# Results for crystals of space group Imm2: band gap and effective electron mass

Below are the calculated band gap and effective electron mass of 9 crystals of space group Imm2. The calculations used PBE as implemented in CP2K. Before these calculations, all structures were relaxed with PBEsol. The mean atomic mass is not a result of the calculations, but follows directly from the chemical formula.

| crystal | band gap (eV) | electron mass (mₑ) | mean atomic mass (u) |
|---|---|---|---|
| LuScInN3 | 1.12 | 0.37 | 62.8 |
| Sn2Pb4P2O13 | 0.83 | 0.22 | 63.6 |
| BaSrZr2O6 | 3.60 | 0.66 | 50.3 |
| Al2Ga3Sb4As | 0.35 | 0.04 | 82.5 |
| MnCd2S3 | 0.60 | 0.10 | 62.7 |
| Si2Ge3Sn | 0.32 | 0.26 | 65.5 |
| Ta2Sn2Pb4O13 | 1.42 | 0.32 | 77.9 |
| LaLuAl2O6 | 4.48 | 0.78 | 46.4 |
| Sn2Pb4Bi2O13 | 0.88 | 0.41 | 80.6 |

Among these crystals, LaLuAl2O6 has the largest band gap, 4.48 eV, and Si2Ge3Sn has the smallest, 0.32 eV. Crystals with a larger effective electron mass tend to have a larger band gap as well, though not in every case. A departure from this pattern is seen for Si2Ge3Sn and MnCd2S3. Their effective electron masses are 0.26 mₑ and 0.10 mₑ, so Si2Ge3Sn has the larger effective electron mass, but the band gaps are 0.32 eV and 0.60 eV, so the band gap of Si2Ge3Sn is smaller. The mean band gap is 2.24 eV for the 5 crystals that contain oxygen and 0.60 eV for all other entries. Band gaps calculated with PBE are usually smaller than measured ones. It should be kept in mind that these calculations say nothing about whether each crystal can actually be made. Some of them are known only on paper.